### Table of density of states near the Fermi level and defect formation energy, point defects in crystals that contain silicon

This table holds calculated density of states near the Fermi level and defect formation energy for 10 point defects in crystals that contain silicon. The method was PBEsol, and the program was GPAW 26.7.0.

```
crystal   crystal structure                                                defect  DOS within 0.4 eV of the Fermi level (states/eV per atom)  defect formation energy (eV)
WMoSiC                 P3m1                           W vacancy, cell of 35 atoms                                                      0.545                           3.2
SiGe3Sn2               P3m1  Ge vacancy (next to 1 Ge and 3 Si), cell of 23 atoms                                                      0.265                           1.5
NaAlSi               P4/nmm                      O interstitial, cell of 25 atoms                                                      0.167                          -3.3
Si2Ge3C                  Cm            Ge vacancy (site 2 of 6), cell of 35 atoms                                                      0.154                           1.2
HfPtSi2              Pmn2_1                          Hf vacancy, cell of 31 atoms                                                      0.346                           2.4
Hf2Si2PI               P4mm                    Si-on-P antisite, cell of 24 atoms                                                      0.298                           1.5
WSiGe                P4/nmm                      H interstitial, cell of 25 atoms                                                      0.195                           1.1
Si3Ge2C                P3m1     C-on-Si antisite (next to 4 Ge), cell of 24 atoms                                                      0.133                           1.1
WMoSi4                 Cmme                    Mo-on-W antisite, cell of 36 atoms                                                      0.119                          -0.5
Li2Si                  R-3m    Si-on-Li antisite (11-fold site), cell of 24 atoms                                                      0.256                           0.8
```

A higher density of states near the Fermi level usually goes with a higher defect formation energy in this table. The trend fails for the Si-on-Li antisite in Li2Si against the Ge vacancy in Si2Ge3C. Density of states near the Fermi level: 0.256 states/eV per atom and 0.154 states/eV per atom. Defect formation energy: 0.8 eV and 1.2 eV. The defect formation energy of the Si-on-Li antisite in Li2Si is lower despite the higher density of states near the Fermi level. The same break in the trend appears for the O interstitial in NaAlSi and the C-on-Si antisite in Si3Ge2C. The density of states near the Fermi level of the O interstitial in NaAlSi (0.167 states/eV per atom) is higher than that of the C-on-Si antisite in Si3Ge2C (0.133 states/eV per atom). Even so, the defect formation energy of the O interstitial in NaAlSi (-3.3 eV) is lower than that of the C-on-Si antisite in Si3Ge2C (1.1 eV). The density of states near the Fermi level spans from 0.119 states/eV per atom for the Mo-on-W antisite in WMoSi4 to 0.545 states/eV per atom for the W vacancy in WMoSiC. Defect energies here are for neutral defects. Atoms are exchanged with the pure elements.